**Computed density of states near the Fermi level and work function for films that contain niobium**

In the unnamed code, with PBE, the density of states near the Fermi level and work function were calculated for 19 films that contain niobium, and the table reports the results.

```
crystal              crystal structure                     film  DOS within 0.2 eV of the Fermi level (states/eV per atom)  work function (eV)
Ta4NbC5(100)                      C2/m                   13.7 Å                                                      0.286               4.193
HfNbO4(100)                       Pmmn                    5.4 Å                                                      0.311               3.322
Ta2NbC3(10-10)                   P-3m1                    5.5 Å                                                      0.362               4.277
TaNb2CN2(010)                     Imm2                    4.4 Å                                                      0.372               3.263
Ta2NbO6(10-10)                   P-3m1                    6.3 Å                                                      0.417               4.144
TaNbCN(11-20)                      R3m                    9.5 Å                                                      0.464               3.849
Ta3Nb2N5(11-20)                      –   7 Å, Nb at the surface                                                      0.532               3.997
HfNbAlC(10-10)                   P-3m1                   13.9 Å                                                      0.535               3.885
Zr3HfNb2C3N3(10-10)               P31m                    4.8 Å                                                      0.567               3.508
TaNb5N6(10-10)                   P-62m                    8.9 Å                                                      0.574               4.059
HfNbAl6(010)                      C2/m                    7.8 Å                                                      0.595               4.186
TaNb3AsP3(010)                      Cm                    8.4 Å                                                      0.636               4.610
TiTa2NbC4(11-20)                   R3m                    4.7 Å                                                      0.637               4.017
Nb4PC2S(11-20)                   P-6m2                    6.6 Å                                                      0.708               4.086
NbSn2(010)                        Fddd                    5.0 Å                                                      0.724               3.973
NbN(11-20)                   NiAs type                    4.5 Å                                                      0.768               3.941
LiZrNbCu(010)                     Pmm2                   19.5 Å                                                      0.912               3.916
Ta9Nb2(111)                          –  10 Å, Nb at the surface                                                      1.214               3.713
Ti5Nb(010)                          Cm                    8.5 Å                                                      1.440               3.408
```

In this table, the density of states near the Fermi level and the work function show no clear relation. The work function ranges from 3.263 eV for TaNb2CN2(010) to 4.610 eV for TaNb3AsP3(010).